**The maximum atomic spin moment and density of crystals that contain nitrogen from calculation**

The table lists the calculated maximum atomic spin moment and density of 6 crystals that contain nitrogen, obtained with PBE in CP2K 2026.2. Mean atomic masses are taken from the formulas, not from the calculations.

| crystal | structure | max. spin moment of an atom (μB) | mean atomic mass (u) | density (g/cm³) |
|---|---|---|---|---|
| TiCrCN | Pmmm | 2.53 | 31 | 5.537 |
| VMoN2 | P3m1 | 0.00 | 44 | 7.719 |
| Ti2Nb3C2N3 | Amm2 | 0.00 | 44 | 6.746 |
| HfTiCrN3 | I4mm | 2.68 | 53 | 8.670 |
| HfCrCN | R3m | 2.82 | 64 | 9.991 |
| TaCrCN | R3m | 2.31 | 65 | 10.718 |

- A higher density mostly goes with a higher mean atomic mass.
- The density follows as mean atomic mass over volume per atom, where mass in u divided by volume in Å³, times 1.6605, yields g/cm³.
- Averaged over the 3 crystals that contain titanium, the density is 6.984 g/cm³. The remaining crystals average 9.476 g/cm³.